# Computed elastic constant C12 and shear modulus for crystals of three elements

Below are 9 crystals of three elements. Their elastic constant C12 and shear modulus were calculated with PET-OMat-S+D3(BJ). The program was UPET. The column with the mean atomic mass needs no calculation. The formula determines it.

```
crystal	structure	C12 (GPa)	shear modulus (GPa)	mean atomic mass (u)
Ge3Sn3N8	P-6	58	51	49
Al4GaAs5	R3m	46	40	55
TiSn2S6	P-3m1	40	19	53
MgHgTe2	R3m	31	11	120
HfTiS4	P3m1	29	24	59
As2Te2S	R-3m	28	25	87
AlInTe2	P-6m2	21	15	99
BiSbI6	R-3	6	7	137
CdHgI4	P-4m2	5	6	137
```

The highest elastic constant C12 in the table belongs to Ge3Sn3N8, at 58 GPa. The lowest belongs to CdHgI4, at 5 GPa. Compare the elastic constant C12 with the mean atomic mass. Where the elastic constant C12 is higher, the mean atomic mass tends to be lower. An exception is MgHgTe2. Its elastic constant C12 of 31 GPa is higher than the 28 GPa of As2Te2S. Its mean atomic mass of 120 u is higher than the 87 u of As2Te2S.